## Comparison of crystals of four elements by net spin moments per atom

We calculate net spin moments per atom for 20 crystals of four elements with LDA, using Quantum ESPRESSO 7.5, and list them below. Structure relaxation precedes these calculations and uses PBEsol. The formula alone fixes the mean atomic mass, so no calculation enters that column.

```
crystal      structure  mean atomic mass (u)  net moment per atom (μB)
Fe3NiPtIr         P4mm                102.25                     1.715
Mn2Ni4AuPd        Pmmm                 81.00                     1.151
MgMn6InC2        Fm-3m                 49.28                     0.920
Mn2FeCo3P3        Amm2                 48.38                     0.855
AlFeAs2O6          R3m                 32.87                     0.500
BaZrFe2O6       P4/mmm                 43.62                     0.463
TaCr2AlSe6          R3                 78.58                     0.432
TiTaCrN3         P-3m1                 53.81                     0.319
Ba2CoWO6         Fm-3m                 61.34                     0.300
Sr2CoWO6         Fm-3m                 51.40                     0.300
Sr2NiMoO6        Fm-3m                 42.59                     0.200
BaMoP2O8          C2/m                 35.27                     0.167
Cr2CoNiO8         C2/m                 29.13                     0.090
La2ScRuO6        Fm-3m                 51.98                     0.000
TiTa2CN2         P-6m2                 74.97                     0.000
Ba2ZrMoO6        Fm-3m                 55.78                     0.000
Zr2Ni3Pb2O8     I4/mmm                 60.06                     0.000
Ti2TaNbO8         C2/m                 41.47                     0.000
MnFeNiPt          Pmmm                 91.14                     0.000
MnFeNiPd          Pmmm                 68.97                     0.000
```

Crystals that contain oxygen (11 in the table) average 0.184 μB in net spin moment per atom, against 0.599 μB for the others. Knowing the mean atomic mass of a crystal here says little about its net spin moment per atom.

Some of these crystals exist only on paper. Whether each can be made lies outside what these calculations show.